### Calculated band gap, formation energy and volume per atom of crystals that contain rubidium

This table contains calculated band gap, formation energy and volume per atom for 10 crystals that contain rubidium. Method: WC. Program: SIESTA 5.4.2. Unlike the other quantities, the mean atomic mass requires no calculation beyond the formula.

| crystal | structure | mean atomic mass (u) | band gap (eV) | formation energy (eV/atom) | volume per atom (Å³) |
|---|---|---|---|---|---|
| CsRbHfF6 | P3m1 | 56.8 | 7.492 | -3.708 | 17.639 |
| CsRbBi2F8 | P2/m | 65.7 | 4.452 | -2.761 | 18.504 |
| RbNaBi2F8 | P2/m | 56.5 | 4.314 | -2.731 | 16.504 |
| CsRbSCl6 | P4/nmm | 51.5 | 2.083 | -1.302 | 27.552 |
| RbO | P-62m | 50.7 | 2.017 | -1.191 | 20.626 |
| RbSnI3 | cubic perovskite | 117.0 | 0.196 | -1.140 | 47.397 |
| Rb2AgSbI6 | P4/mmm | 116.2 | 0.000 | -1.104 | 41.018 |
| Rb2Pt3S4 | Fmmm | 98.3 | 1.302 | -0.803 | 24.659 |
| RbClO3 | R3m | 33.8 | 4.608 | -0.800 | 16.804 |
| RbGaTe2 | P6_3/mmc | 102.6 | 0.000 | -0.529 | 32.152 |

- The largest volume per atom in the table belongs to RbSnI3 (47.397 Å³), the smallest volume per atom to RbNaBi2F8 (16.504 Å³).
- A larger band gap mostly goes with a smaller volume per atom in this set.
- Against the trend, CsRbHfF6, although its band gap (7.492 eV) is larger than that of RbNaBi2F8 (4.314 eV), has a volume per atom of 17.639 Å³, which is larger than the 16.504 Å³ of RbNaBi2F8.
- Among the 3 crystals that contain fluorine, the volume per atom averages 17.549 Å³. The other crystals average 30.030 Å³.

With WC, calculated band gaps tend to be smaller than the measured values.